We calculated the band gaps for 8 crystals of space group P2/m using optB88-vdW in CP2K, and the results are gathered in the table. No calculation is behind the mean atomic mass. It is fixed by the composition given in the formula.

| crystal | mean atomic mass (u) | band gap (eV) |
|---|---|---|
| ZnHgPb6Te8 | 158.1 | 0.360 |
| ZnHgPb6Se8 | 133.8 | 0.643 |
| PtMoTe4 | 133.6 | 0.000 |
| ZrHfTe2Se2 | 113.8 | 0.000 |
| ZnHgPb6S8 | 110.4 | 0.944 |
| HfSnS4 | 70.9 | 0.000 |
| Hf3GeO8 | 61.3 | 2.412 |
| ZrHfTi2S8 | 51.8 | 0.296 |

The series ZnHgPb6S8 0.944 eV, ZnHgPb6Se8 0.643 eV, ZnHgPb6Te8 0.360 eV replaces one element by the next one down its group each time. The band gap decreases at each step. If you sort the entries by mean atomic mass, the band gap does not follow any clear pattern. Averaged over the 3 crystals that contain tellurium, the band gap is 0.120 eV, compared with 0.859 eV for the rest. Calculations of this kind do not tell whether all of these crystals can be made, and some of them exist only on paper.